Using GPAW 26.7.0 and PBE, I worked out the formation energies of 16 crystals that contain arsenic. The results are gathered in the table. I include the mean atomic mass for reference. It depends only on the formula.

| crystal | structure | formation energy (eV/atom) | mean atomic mass (u) |
|---|---|---|---|
| GaSbAs2 | R3m | 0.00 | 85.3 |
| AlIn3AsN3 | R3m | -0.04 | 61.0 |
| AlSbAs2 | R3m | -0.06 | 74.6 |
| In8Sb3As5 | Pmm2 | -0.19 | 103.7 |
| In6SbAs2P3 | P3m1 | -0.21 | 87.8 |
| Al2In6SbAs7 | Amm2 | -0.27 | 86.8 |
| NiAs | NiAs type | -0.27 | 66.8 |
| GaInAs2 | P1 | -0.29 | 83.6 |
| Ga4SbAs3 | Pmm2 | -0.29 | 78.2 |
| AlIn2As3 | Cm | -0.31 | 80.2 |
| Al3SbAs2 | C222_1 | -0.36 | 58.8 |
| Al5Sb2As2P | C2 | -0.37 | 55.9 |
| Al5GaAs6 | P31m | -0.45 | 54.5 |
| Li2FeCoAs2 | P-4m2 | -0.48 | 46.4 |
| RbAsF6 | R-3 | -2.40 | 34.3 |
| Al4AsP3O16 | I-4 | -2.40 | 22.2 |

The mean atomic mass and the formation energy largely move in step: the higher the one, the higher the other, as a rule. GaInAs2 and AlIn3AsN3 break the pattern. With 83.6 u, GaInAs2 has the higher mean atomic mass (against 61.0 u for AlIn3AsN3), while its formation energy of -0.29 eV/atom is lower than the -0.04 eV/atom of AlIn3AsN3.